### Calculated minimum direct gap and effective hole mass of crystals that contain boron

Using SCAN in VASP 6.6.1, we calculated the minimum direct gap and effective hole mass of 13 crystals that contain boron, and the results are collected in the table below. Each structure had first been relaxed with r2SCAN, a separate method from that used for the calculations themselves. The mean atomic mass is given by the formula of each crystal, not by the calculations.

```
crystal     structure  minimum direct gap (eV)  hole mass (mₑ)  mean atomic mass (u)
KBe2BCl2O3        R32                      6.3             2.1                  20.8
KBe2BH2O3         R32                      5.6             2.0                  13.1
LaScB2O6          R-3                      5.3             1.9                  30.1
KBe2BBr2O3        R32                      5.4             1.6                  30.6
Al3BN4             Cm                      4.1             0.8                  18.5
LaScB2S6          R-3                      2.4             0.7                  39.8
LaScB2Se6         R-3                      2.1             0.6                  67.9
AlBP2            P3m1                      1.3             0.4                  24.9
AlIn3B2N6          Cm                      1.0             0.4                  39.8
LaScB2Te6         R-3                      1.4             0.4                  97.1
InBN2             R3m                      1.1             0.4                  38.4
B6AsN5             Cm                      1.5             0.3                  17.5
GaBAsP            R3m                      1.5             0.2                  46.6
```

KBe2BCl2O3 has the largest minimum direct gap in the table, 6.3 eV, and AlIn3B2N6 the smallest minimum direct gap, 1.0 eV. On the whole, crystals with a larger minimum direct gap also have a larger effective hole mass, though the rule is not strict.

The trend is not without exceptions. The minimum direct gap of GaBAsP is larger than that of AlIn3B2N6, 1.5 eV compared with 1.0 eV, but the effective hole mass of GaBAsP is smaller: 0.2 mₑ against 0.4 mₑ. Moving one element down its group, the minimum direct gap falls at every step: LaScB2O6 5.3 eV, LaScB2S6 2.4 eV, LaScB2Se6 2.1 eV, LaScB2Te6 1.4 eV. Calculations of this kind cannot tell us whether all of these crystals can actually be made, and some of them exist only on paper.